**Calculated bulk modulus, Poisson's ratio, longitudinal speed of sound and density of crystals that contain selenium**

For 8 crystals that contain selenium, the bulk modulus, Poisson's ratio, longitudinal speed of sound and density listed here were obtained from calculations with PET-OMAD-S, carried out in UPET.

| crystal | bulk modulus (GPa) | Poisson's ratio | longitudinal speed of sound (km/s) | density (g/cm³) |
|---|---|---|---|---|
| Li2Se (antifluorite) | 33.8 | 0.214 | 4.7 | 2.932 |
| Mg4TeSe2S (Amm2) | 43.6 | 0.376 | 4.3 | 3.208 |
| MgCdSe2 (R3m) | 49.3 | 0.377 | 3.9 | 4.504 |
| Zn3CdSe4 (P3m1) | 57.7 | 0.323 | 4.0 | 5.456 |
| NbAg3Se4 (Imm2) | 20.5 | 0.313 | 2.3 | 5.936 |
| Sn2Pb2Se3S (I4/mmm) | 50.7 | 0.303 | 3.4 | 7.148 |
| Hg3SeS2 (Imm2) | 55.0 | 0.381 | 3.1 | 7.796 |
| Hg5TeSe4 (I-4m2) | 47.3 | 0.380 | 2.8 | 8.016 |

In general, a higher density is accompanied by a lower longitudinal speed of sound, though the relation is not strict. An exception is found in Hg3SeS2 and NbAg3Se4. The density of Hg3SeS2 is higher (7.796 g/cm³ against 5.936 g/cm³), but its longitudinal speed of sound, at 3.1 km/s, is higher than that of NbAg3Se4, at 2.3 km/s. The values of density lie between 2.932 g/cm³, found for Li2Se, and 8.016 g/cm³, found for Hg5TeSe4.